Crystals of space group Pnma that contain chlorine: computed band gap, lattice parameter b and lattice parameter a

The table lists 8 crystals of space group Pnma that contain chlorine. For each, the band gap, lattice parameter b and lattice parameter a come from PBE calculations run in VASP 6.6.1.

| crystal | band gap (eV) | b (Å) | a (Å) |
|---|---|---|---|
| Cs3ClO | 1.6 | 4.4953 | 9.8559 |
| Li2HClO | 5.2 | 5.4623 | 9.7889 |
| CdSbS2Cl | 1.6 | 3.9584 | 9.6817 |
| CsPbCl3 | 3.3 | 4.4962 | 9.5652 |
| KClO4 | 5.5 | 5.8069 | 9.0408 |
| HgSbS2Cl | 1.0 | 4.0831 | 8.7937 |
| LaTeCl | 0.9 | 4.5334 | 8.0147 |
| BaCl2 | 5.1 | 4.8086 | 7.9603 |

In most cases, the crystal with the larger lattice parameter b also has the larger band gap. LaTeCl and CdSbS2Cl go against this. The lattice parameter b of LaTeCl is larger (4.5334 Å against 3.9584 Å), but its band gap is smaller (0.9 eV against 1.6 eV). KClO4 has the largest band gap in the table (5.5 eV). The smallest band gap belongs to LaTeCl (0.9 eV). Split the table by whether the crystals contain oxygen: the 3 that do average 4.1 eV in band gap, the others 2.4 eV.